### Survey of crystals that contain sulfur with respect to minimum direct gaps

For 12 crystals that contain sulfur, the minimum direct gaps were calculated with HSE06 using the unnamed plane-wave code. The results are collected in the following table. Prior to these calculations, all structures were relaxed with PBE+D3(BJ). The mean atomic mass is obtained from the composition and does not depend on the calculations.

```json
[
  {"crystal": "Sb2S3", "structure": "C2/m", "minimum direct gap (eV)": 1.435, "mean atomic mass (u)": 67.9},
  {"crystal": "TiPtS4", "structure": "P2/m", "minimum direct gap (eV)": 1.018, "mean atomic mass (u)": 61.9},
  {"crystal": "Bi2Te2S", "structure": "R-3m", "minimum direct gap (eV)": 0.483, "mean atomic mass (u)": 141.0},
  {"crystal": "ZrSeS", "structure": "C2/m", "minimum direct gap (eV)": 0.840, "mean atomic mass (u)": 67.4},
  {"crystal": "Zr3Se4S2", "structure": "P-3m1", "minimum direct gap (eV)": 1.591, "mean atomic mass (u)": 72.6},
  {"crystal": "Ag2SO4", "structure": "Fddd", "minimum direct gap (eV)": 3.214, "mean atomic mass (u)": 44.5},
  {"crystal": "SnS2", "structure": "CdI2 type", "minimum direct gap (eV)": 2.647, "mean atomic mass (u)": 60.9},
  {"crystal": "Zr2SeS3", "structure": "P3m1", "minimum direct gap (eV)": 1.789, "mean atomic mass (u)": 59.6},
  {"crystal": "ZrSeS", "structure": "P3m1", "minimum direct gap (eV)": 1.979, "mean atomic mass (u)": 67.4},
  {"crystal": "Zr3Se4S2", "structure": "C2/m", "minimum direct gap (eV)": 1.719, "mean atomic mass (u)": 72.6},
  {"crystal": "La4Te3S3", "structure": "R3m", "minimum direct gap (eV)": 1.535, "mean atomic mass (u)": 103.5},
  {"crystal": "Sb2TeSeS", "structure": "R3m", "minimum direct gap (eV)": 0.829, "mean atomic mass (u)": 96.4}
]
```

Across the table, the minimum direct gap tends to decrease as the mean atomic mass increases, though not in every case. Not every pair follows the trend, however. Zr3Se4S2 (C2/m) has a higher mean atomic mass than TiPtS4, with 72.6 u compared with 61.9 u, but its minimum direct gap of 1.719 eV is larger than the 1.018 eV of TiPtS4.